Crystals that contain silicon: formation energy and elastic constant C33

The table below lists formation energy and elastic constant C33 for 6 crystals that contain silicon, calculated with PBEsol in VASP.

| crystal | structure | formation energy (eV/atom) | C33 (GPa) |
|---|---|---|---|
| MgSiO3 | R-3 | -2.87 | 352.17 |
| ZrSi5N8 | R-3m | -1.02 | 501.22 |
| ZrTiSi | P4/nmm | -0.84 | 299.34 |
| VSi2 | I4/mmm | -0.53 | 422.07 |
| SrCu2Si2 | I4/mmm | -0.40 | 168.15 |
| SiGe | R-3m | 0.01 | 171.03 |

Of all entries, SiGe has the highest formation energy (0.01 eV/atom) and MgSiO3 the lowest (-2.87 eV/atom). As a tendency, the crystals whose formation energy is higher show a lower elastic constant C33. ZrSi5N8 and MgSiO3 do not follow the tendency. The formation energy is -1.02 eV/atom for ZrSi5N8 and -2.87 eV/atom for MgSiO3, so higher for ZrSi5N8, while the elastic constant C33 of ZrSi5N8 (501.22 GPa) is higher than that of MgSiO3 (352.17 GPa).